Let me start with what is in the table: 9 crystals of space group P3m1 that contain sulfur and their density and net spin moment per atom, each value from a VASP 6.6.1 calculation with rev-vdW-DF2.

```
crystal    density (g/cm³)  net moment per atom (μB)
ZrNbVS6               4.06                       0.1
CrSeS                 4.94                       0.7
VSnSe2S2              4.98                       0.2
VCrSe2S2              5.05                       0.1
VMoSe2S2              5.43                       0.1
VMoSe3S               5.88                       0.1
VMoTeSe2S             6.20                       0.1
FeWSeS3               6.53                       0.3
VPt3Se7S              8.26                       0.1
```

Nothing in the table has a density above that of VPt3Se7S, 8.26 g/cm³, or below that of ZrNbVS6, 4.06 g/cm³. There is no obvious connection in this table between the density of a crystal and its net spin moment per atom. Now CrSeS and VSnSe2S2 are almost equal in density, 4.94 g/cm³ and 4.98 g/cm³, yet their net spin moment per atom differs clearly, 0.7 μB against 0.2 μB.